For each of 16 films that contain silicon, the table gives the ionisation energy, minimum direct gap and electron affinity as calculated with PBE0@PBE in GPAW 26.7.0. Before the calculations reported here, each structure was relaxed using PBEsol.

```
crystal	crystal structure	film	ionisation energy (eV)	minimum direct gap (eV)	electron affinity (eV)
SnSiO4(100)	Pmn2_1	7.4 Å	8.237	3.0	5.25
LaTaSi2O8(100)	I-4m2	3.4 Å	8.342	4.6	3.80
SiO2(0001)	P3_221	9.1 Å	10.134	6.5	3.74
SiS2(110)	I-42d	11.4 Å	7.872	4.3	3.60
HfSiO4(110)	F-43m	5.8 Å	7.062	3.5	3.58
SiGeN2O(100)	P2_1	4.8 Å	8.230	5.0	3.37
SiGeO4(110)	C222_1	10.0 Å	9.808	6.5	3.34
Si3Ge2(001)	C2/m	16.0 Å, H-capped	5.344	2.3	3.18
Si5Ge(010)	Imm2	11.6 Å, H-capped	5.247	2.2	3.06
Si3N4(0001)	P6_3/m	7.3 Å	7.069	4.1	2.98
Si3Ge(001)	P2/m	6.7 Å, H-capped	5.334	2.4	2.94
SiGe(110)	zinc blende	11.8 Å, H-capped	5.143	2.2	2.93
Si2N2O(010)	Cmc2_1	11.0 Å	7.917	5.5	2.55
Y2Si3N4O3(100)	P-42_1m	3.8 Å	6.312	4.7	1.70
SiC(10-10)	wurtzite	10.7 Å, H-capped	5.923	4.7	1.56
K2SiF6(110)	Fm-3m	8.6 Å	10.558	9.7	0.90
```

Crystals with a higher ionisation energy tend to have a larger minimum direct gap. An exception is SnSiO4(100): its ionisation energy is higher than that of Y2Si3N4O3(100) (8.237 eV against 6.312 eV), yet its minimum direct gap is smaller (3.0 eV against 4.7 eV). Comparison of LaTaSi2O8(100) with Si2N2O(010) gives a further exception. For ionisation energy, LaTaSi2O8(100) gives 8.342 eV and Si2N2O(010) gives 7.917 eV, so LaTaSi2O8(100) has the higher ionisation energy. For minimum direct gap, LaTaSi2O8(100) gives 4.6 eV and Si2N2O(010) gives 5.5 eV, so the minimum direct gap of LaTaSi2O8(100) is smaller.